I calculated the minimum direct gap and effective electron mass of 10 crystals that contain oxygen with LDA in SIESTA 5.4.2. The results are in the table. The crystal structures had been relaxed with PBE+D3(BJ) before these calculations.

| crystal | structure | minimum direct gap (eV) | electron mass (mₑ) |
|---|---|---|---|
| Ta2Mo2O11 | R-3m | 2.4 | 0.660 |
| HfTi2GeO8 | Pmm2 | 2.1 | 0.569 |
| ZrCdBr2O2 | P4mm | 1.1 | 0.378 |
| CdSnO2 | Imma | 1.0 | 0.746 |
| MgSn3O4 | P4mm | 1.8 | 0.444 |
| MgSnO2 | Imma | 1.7 | 0.281 |
| TiBeBi2O6 | P4mm | 2.2 | 0.290 |
| ZrHfTi2O8 | Pmm2 | 2.2 | 0.891 |
| Cd3Pb5O8 | Imm2 | 1.3 | 0.445 |
| ZrHfSi2O8 | Pmm2 | 2.9 | 0.400 |

I see no clear link between the effective electron mass and the minimum direct gap here. The 3 crystals that contain cadmium have a mean minimum direct gap of 1.1 eV. For the others the mean is 2.2 eV. The minimum direct gap is largest for ZrHfSi2O8 (2.9 eV) and smallest for CdSnO2 (1.0 eV).